### Calculated values of maximum zone-centre phonon frequency without LO shift and mean nearest-neighbour distance for crystals of space group R3m

We calculated the maximum zone-centre phonon frequency without LO shift and mean nearest-neighbour distance of 14 crystals of space group R3m with r2SCAN, running the unnamed code, and the values are set out in the table below.

| crystal | max. phonon at Γ, no LO shift (cm⁻¹) | mean nearest-neighbour distance (Å) |
|---|---|---|
| Al2Ga3N5 | 831.38 | 1.91 |
| NbSiC2 | 709.53 | 1.96 |
| AlGaIn2N4 | 784.99 | 1.97 |
| MgSnN2 | 681.81 | 2.05 |
| YSc2In2N5 | 620.94 | 2.30 |
| Cu3TeS3Cl | 352.84 | 2.31 |
| AlGa4As2P3 | 448.14 | 2.38 |
| CrAgS2 | 384.60 | 2.41 |
| AlGaIn2P4 | 444.38 | 2.41 |
| Al4GaAs4P | 440.88 | 2.43 |
| Al7Sb2As4P | 437.51 | 2.47 |
| Al7Sb3As4 | 378.36 | 2.51 |
| GaIn6As7 | 252.67 | 2.60 |
| SnPb3Te2Se2 | 143.90 | 3.10 |

Where the mean nearest-neighbour distance was larger, the maximum zone-centre phonon frequency without LO shift was mostly lower. This did not hold for Al4GaAs4P and Cu3TeS3Cl. The mean nearest-neighbour distance of Al4GaAs4P was larger (2.43 Å against 2.31 Å), while its maximum zone-centre phonon frequency without LO shift was higher (440.88 cm⁻¹ against 352.84 cm⁻¹). The mean nearest-neighbour distance ranged from 1.91 Å for Al2Ga3N5 to 3.10 Å for SnPb3Te2Se2.